## Calculated maximum zone-centre phonon frequency without LO shift and linear thermal expansion coefficient at 300 K for crystals of space group P3m1

Below are the maximum zone-centre phonon frequency without LO shift and linear thermal expansion coefficient at 300 K of 9 crystals of space group P3m1, all calculated with PBEsol using VASP.

| crystal | max. phonon at Γ, no LO shift (cm⁻¹) | linear thermal expansion at 300 K (×10⁻⁶/K) |
|---|---|---|
| MoSi3C4 | 819.2 | 2.0 |
| Si5Ge | 497.7 | 2.7 |
| Si5C | 720.0 | 2.9 |
| Al2BP3 | 703.7 | 3.5 |
| InAlSb2 | 304.6 | 3.9 |
| Al2PN | 641.9 | 4.6 |
| In3P2N | 490.9 | 4.9 |
| In2PN | 486.5 | 5.2 |
| Zn2HgTeSe2 | 222.4 | 6.1 |

Crystals with a larger linear thermal expansion coefficient at 300 K mostly have a lower maximum zone-centre phonon frequency without LO shift. The tendency does not hold for Al2BP3 and Si5Ge. With 3.5 ×10⁻⁶/K against 2.7 ×10⁻⁶/K, Al2BP3 has the larger linear thermal expansion coefficient at 300 K, but its maximum zone-centre phonon frequency without LO shift, 703.7 cm⁻¹, is higher than that of Si5Ge, 497.7 cm⁻¹.